Crystals of three elements: bulk modulus, minimum direct gap, Young's modulus and Poisson's ratio

The bulk modulus, minimum direct gap, Young's modulus and Poisson's ratio in this table come from PBEsol calculations in VASP and cover 9 crystals of three elements.

| crystal | structure | bulk modulus (GPa) | minimum direct gap (eV) | Young's modulus (GPa) | Poisson's ratio |
|---|---|---|---|---|---|
| Mg2TeSe | P-4m2 | 41.63 | 1.88 | 35.50 | 0.36 |
| Ba3PbS4 | Pm-3m | 48.39 | 1.70 | 66.13 | 0.27 |
| NaLi5P2 | P3m1 | 36.76 | 1.63 | 66.22 | 0.20 |
| Al3InSb4 | P-43m | 50.98 | 0.91 | 67.40 | 0.28 |
| Pb2SeS | Pmmn | 56.78 | 0.17 | 78.90 | 0.27 |
| TiIrAs | half-Heusler | 186.58 | 0.89 | 177.94 | 0.34 |
| Si2GeC | I-42d | 133.17 | 0.40 | 233.34 | 0.21 |
| Ge2PbC3 | P3m1 | 145.84 | 0.74 | 252.54 | 0.21 |
| AlFeO3 | R32 | 212.96 | 0.74 | 269.36 | 0.29 |

Minimum direct gap ranges from 0.17 eV for Pb2SeS up to 1.88 eV for Mg2TeSe. Sorting by Young's modulus puts the crystals roughly, but not exactly, in order of falling minimum direct gap. One case against the trend: for Ge2PbC3 the Young's modulus is 252.54 GPa and the minimum direct gap is 0.74 eV, for Pb2SeS the Young's modulus is 78.90 GPa and the minimum direct gap is 0.17 eV. The higher Young's modulus here comes with the larger minimum direct gap. For Ba3PbS4 the Young's modulus is 66.13 GPa and for Al3InSb4 it is 67.40 GPa, nearly the same, while the minimum direct gap is 1.70 eV for Ba3PbS4 and 0.91 eV for Al3InSb4.